Calculated change in volume per atom and maximum gap near the Fermi level of point defects in crystals that contain nitrogen

For 13 point defects in crystals that contain nitrogen, the change in volume per atom and maximum gap near the Fermi level below were computed with r2SCAN+D3(BJ)-ATM using the unnamed code.

| crystal | crystal structure | defect | change in volume (%) | max. gap near the Fermi level (eV) |
|---|---|---|---|---|
| CuBC4N4 | P-43m | P-doped, cell of 40 atoms | 2.6 | 2.8 |
| CuPN2 | I-42d | Sn-doped, cell of 40 atoms | 3.7 | 1.9 |
| YSc4N5 | C2/m | 4% C | 0.5 | 0.2 |
| InN | wurtzite | Nb-doped, cell of 36 atoms | 0.6 | 0.3 |
| Sc3InN4 | P4/mmm | Zn-doped, cell of 32 atoms | -1.3 | 0.5 |
| ScN | rock salt | 3.7% Ti | -0.9 | 0.3 |
| Sc7InN8 | C2/m | 6.25% C | 0.8 | 0.6 |
| CsCSN | Pnma | 12.5% Sb | 3.0 | 2.5 |
| Y3Sc4N7 | R3m | 11.1% Hf | -1.3 | 0.4 |
| AlN | zinc blende | P-doped, cell of 54 atoms | 2.9 | 2.8 |
| Zn2PN3 | Cmc2_1 | As-doped, cell of 36 atoms | 1.6 | 2.9 |
| GaN | wurtzite | 6.25% Re | 1.3 | 2.6 |
| Mg2PN3 | Cmc2_1 | Se-doped, cell of 36 atoms | 7.0 | 2.6 |

Crystals with a larger change in volume per atom mostly have a larger maximum gap near the Fermi level as well. Sn-doped CuPN2 goes against this: its change in volume per atom is larger than that of As-doped Zn2PN3 (3.7 % against 1.6 %), yet its maximum gap near the Fermi level is smaller (1.9 eV against 2.9 eV). YSc4N5 with 4% C and Zn-doped Sc3InN4 form one more exception, as YSc4N5 with 4% C has the larger change in volume per atom of the two (0.5 % and -1.3 %) but a smaller maximum gap near the Fermi level (0.2 eV and 0.5 eV). Mean change in volume per atom: 4.1 % for the 3 crystals that contain phosphorus, 0.8 % for the rest.